Results for crystals with the hcp structure: lattice parameter c and volume per atom

This table lists the lattice parameter c and volume per atom of 7 crystals with the hcp structure, as calculated with PBE in GPAW. With PBE, volumes tend to come out slightly too large, so the densities are slightly too low.

```json
[
  {"crystal": "Mn", "c (Å)": 4.028, "volume per atom (Å³)": 10.774},
  {"crystal": "Cu", "c (Å)": 4.206, "volume per atom (Å³)": 12.098},
  {"crystal": "Rh", "c (Å)": 4.396, "volume per atom (Å³)": 14.188},
  {"crystal": "Ta", "c (Å)": 5.135, "volume per atom (Å³)": 18.726},
  {"crystal": "Y", "c (Å)": 5.700, "volume per atom (Å³)": 32.913},
  {"crystal": "La", "c (Å)": 6.090, "volume per atom (Å³)": 37.763},
  {"crystal": "Rb", "c (Å)": 8.373, "volume per atom (Å³)": 91.189}
]
```

With 91.189 Å³, Rb has the largest volume per atom listed, while Mn has the smallest at 10.774 Å³. Ranked by lattice parameter c, the crystals fall in precisely the same order as when ranked by volume per atom.